We report here the gap between filled and empty levels and maximum atomic spin moment of 15 point defects in crystals that contain nitrogen, each calculated with r2SCAN in GPAW.

```
crystal     crystal structure                                      defect  gap between filled and empty levels (eV)  max. spin moment of an atom (μB)
Al3InN4                 P-43m                  Fe-doped, cell of 32 atoms                                      2.14                             3.785
NaNO3                    R-3c                                     16.7% F                                      1.51                             0.204
SiGe5N8                    Pm                   C-doped, cell of 28 atoms                                      1.33                             0.265
BaSi6N8                  Imm2                                     6.25% C                                      1.02                             0.210
Hf3Si3N8                   C2   N vacancy (site 4 of 4), cell of 27 atoms                                      0.51                             0.304
Zn6WTeN8                   Pm                                     6.25% C                                      0.47                             0.186
InAlN2                   P3m1            N interstitial, cell of 37 atoms                                      0.39                             0.227
Si3Ge3N8                   R3                  Bi-doped, cell of 28 atoms                                      0.36                             0.130
AlBN2                     R3m   N vacancy (site 1 of 4), cell of 31 atoms                                      0.12                             0.125
SiGe2Sn3N8               Imm2  Sn vacancy (4-fold site), cell of 27 atoms                                      0.05                             0.207
Sr2ZnN2                I4/mmm                  Sc-doped, cell of 25 atoms                                      0.00                             0.093
Si3Sn3N8                   C2                  Al-doped, cell of 28 atoms                                      0.00                             0.068
AlN                  wurtzite                  Mg-doped, cell of 36 atoms                                      0.00                             0.102
Si3N4                  P6_3/m   N vacancy (site 2 of 2), cell of 27 atoms                                      0.00                             0.119
ZnN2O6                   Pa-3                  Si-doped, cell of 36 atoms                                      0.00                             0.116
```

With few exceptions, the maximum atomic spin moment is larger where the gap between filled and empty levels is larger. One departure from this trend involves NaNO3 with 16.7% F and the N vacancy in Hf3Si3N8: although the gap between filled and empty levels of NaNO3 with 16.7% F is larger (1.51 eV versus 0.51 eV), its maximum atomic spin moment, 0.204 μB, is smaller than that of the N vacancy in Hf3Si3N8, 0.304 μB.